# Calculated refractive index and band gap of crystals of three elements

The refractive index and band gap reported here for 12 crystals of three elements are calculated values. They were obtained with Quantum ESPRESSO, using PBEsol.

| crystal | structure | long-wavelength refractive index | band gap (eV) |
|---|---|---|---|
| ScCuS2 | P3m1 | 3.3 | 0.76 |
| Cs2HgSe | Heusler | 2.6 | 1.67 |
| Cs2HgTe | Heusler | 2.6 | 1.73 |
| BaTiO3 | P4mm | 2.5 | 1.82 |
| SrCa3Se4 | Pm-3m | 2.4 | 1.91 |
| CaTiO3 | P4mm | 2.3 | 2.22 |
| YAl3N4 | Cm | 2.4 | 2.40 |
| ZnWO4 | P2/c | 2.3 | 2.83 |
| Mg5ZnO6 | P31m | 1.8 | 2.94 |
| KAsO2 | Pbcm | 1.8 | 3.60 |
| Na3Cl2F | I4/mmm | 1.5 | 4.86 |
| Na2LiF3 | Immm | 1.4 | 6.56 |

The refractive index ranges from 1.4 for Na2LiF3 to 3.3 for ScCuS2. Where the band gap is larger, the refractive index is mostly lower. This trend is not followed by YAl3N4 and CaTiO3. For YAl3N4, the band gap is 2.40 eV and the refractive index is 2.4, while for CaTiO3 they are 2.22 eV and 2.3. Thus the band gap of YAl3N4 is larger, but its refractive index is higher.

With PBEsol, band gaps are generally underestimated relative to measured values.